We calculated the band gaps of 11 crystals of space group Amm2 with PBE+U, using VASP 6.6.1, and collected the results in this table. Before these calculations, all structures had been relaxed with PBEsol. The mean atomic mass column comes straight from the chemical formula, not from the calculations.

\begin{tabular}{lrr}
\hline
crystal & mean atomic mass (u) & band gap (eV) \\
\hline
Cu2SeSO8 & 30.51 & 0.337 \\
Zn3CdS3O & 52.59 & 0.617 \\
Zn3CdO4 & 46.57 & 0.872 \\
Zn3CdS2O2 & 50.58 & 1.389 \\
Li12Ga4SO11 & 20.37 & 1.837 \\
K2TaVO6 & 40.61 & 2.127 \\
Zn3CdS4 & 54.60 & 2.161 \\
Cd2SeSO8 & 38.65 & 2.323 \\
BaSrZr2O6 & 50.34 & 3.308 \\
Mg2SeSO8 & 23.97 & 3.639 \\
BaSrHf2O6 & 67.79 & 3.685 \\
\hline
\end{tabular}

Among these, BaSrHf2O6 has the largest band gap (3.685 eV) and Cu2SeSO8 has the smallest band gap (0.337 eV). For this set, the mean atomic mass and the band gap look largely unrelated. Zn3CdS2O2 and BaSrZr2O6 nearly match in mean atomic mass (50.58 u and 50.34 u), while their values of band gap, 1.389 eV and 3.308 eV, are clearly apart.